# A table of maximum shift of a host atom and outward shift of the neighbours for scandium vacancies

The maximum shift of a host atom and outward shift of the neighbours of 13 scandium vacancies fill the table below. None of these numbers is measured. VASP 6.6.1 computes them all with PBE.

```
crystal     crystal structure                                                                  defect  max. shift of a host atom (Å)  mean outward shift of neighbours (Å)
Sc2InN3                 P-3m1                                            Sc vacancy, cell of 23 atoms                           0.13                                  0.13
ScAu3                P6_3/mmc                                            Sc vacancy, cell of 23 atoms                           0.05                                 -0.02
ScInO3                    R32                                            Sc vacancy, cell of 39 atoms                           0.32                                  0.23
ScFeO3                    R3c                                            Sc vacancy, cell of 39 atoms                           0.27                                  0.14
Sc2Te2Se                    –                                     Sc vacancy, sheet, cell of 34 atoms                           0.16                                 -0.02
YScInN3                  Cmmm                                            Sc vacancy, cell of 23 atoms                           0.30                                  0.21
Sc3AlGa2N6               C2/m                              Sc vacancy (site 2 of 2), cell of 35 atoms                           0.14                                  0.11
Y2ScInN4                  R3m  Sc vacancy, −3.6% biaxial strain in the (0001) plane, cell of 31 atoms                           0.14                                  0.14
ScGaInAs3                P3m1                                            Sc vacancy, cell of 23 atoms                           1.27                                  0.20
YSc2Al2N5                C2/m                                            Sc vacancy, cell of 29 atoms                           0.23                                  0.14
ScCuS2                   P3m1                                            Sc vacancy, cell of 35 atoms                           0.09                                  0.04
ScN                    I4/mmm     Sc vacancy, −3% biaxial strain in the (001) plane, cell of 31 atoms                           0.16                                  0.11
Sc2AlBiO6                  R3                              Sc vacancy (site 1 of 2), cell of 39 atoms                           0.59                                  0.18
```

- On average, the outward shift of the neighbours comes to 0.18 Å for the 5 crystals that contain indium and to 0.09 Å for the rest.
- Where the outward shift of the neighbours is larger, the maximum shift of a host atom tends to be larger too.
- The trend does not hold for the Sc vacancy in Sc2InN3 and the Sc vacancy in Sc2Te2Se. The outward shift of the neighbours of the Sc vacancy in Sc2InN3 (0.13 Å) exceeds that of the Sc vacancy in Sc2Te2Se (-0.02 Å), while the maximum shift of a host atom of the Sc vacancy in Sc2InN3 (0.13 Å) is smaller than the 0.16 Å of the Sc vacancy in Sc2Te2Se.